# Calculated density, volume per atom and formation energy for crystals of three elements

This table reports the density, volume per atom and formation energy of 15 crystals of three elements, calculated with PBEsol+D3 using SIESTA. As for the mean atomic mass, it is fixed by the formula and does not depend on the calculations.

| crystal | density (g/cm³) | volume per atom (Å³) | mean atomic mass (u) | formation energy (eV/atom) |
|---|---|---|---|---|
| NaMgF3 (Cmcm) | 3.142 | 11.03 | 20.86 | -3.42 |
| MgSnO2 (P4mm) | 4.412 | 16.47 | 43.75 | -1.84 |
| Mg4TeS3 (P3m1) | 2.688 | 24.79 | 40.12 | -1.33 |
| NaHS (P2_1/m) | 1.939 | 16.00 | 18.69 | -0.85 |
| Ga2SeS (P6_3mc) | 4.617 | 22.52 | 62.62 | -0.67 |
| Ga6PN5 (Cm) | 5.686 | 12.64 | 43.28 | -0.62 |
| Al5InAs6 (P31m) | 4.077 | 23.73 | 58.27 | -0.41 |
| GaCuSe2 (I-42d) | 5.670 | 21.32 | 72.80 | -0.41 |
| In2TeSe (R3m) | 5.736 | 31.57 | 109.05 | -0.39 |
| Al2SbAs (P3m1) | 4.005 | 25.98 | 62.66 | -0.24 |
| In3AsP2 (Cm) | 5.066 | 26.30 | 80.22 | -0.20 |
| BiSbTe3 (R3m) | 7.364 | 32.18 | 142.71 | -0.18 |
| Ga5Sb4P (I-4) | 5.421 | 26.55 | 86.66 | -0.16 |
| Hg4TeSe3 (P-43m) | 8.215 | 29.48 | 145.86 | -0.15 |
| AlGa3Sb4 (P-4m2) | 5.223 | 28.74 | 90.40 | -0.11 |

Of all entries, NaHS has the lowest density at 1.939 g/cm³, whereas Hg4TeSe3 reaches 8.215 g/cm³, the highest density listed. Moving to entries with a higher mean atomic mass, one usually finds that the density is higher as well. Compared with Ga6PN5, Al2SbAs has a higher mean atomic mass (62.66 u vs. 43.28 u) and still a lower density (4.005 g/cm³ vs. 5.686 g/cm³), contrary to the trend. Although its atoms are heavier, Al2SbAs is the less dense of the two, because they take up more room, with a volume per atom of 25.98 Å³ against 12.64 Å³ for Ga6PN5. Density is the mean atomic mass divided by the volume per atom, and here the difference in volume outweighs the difference in mass.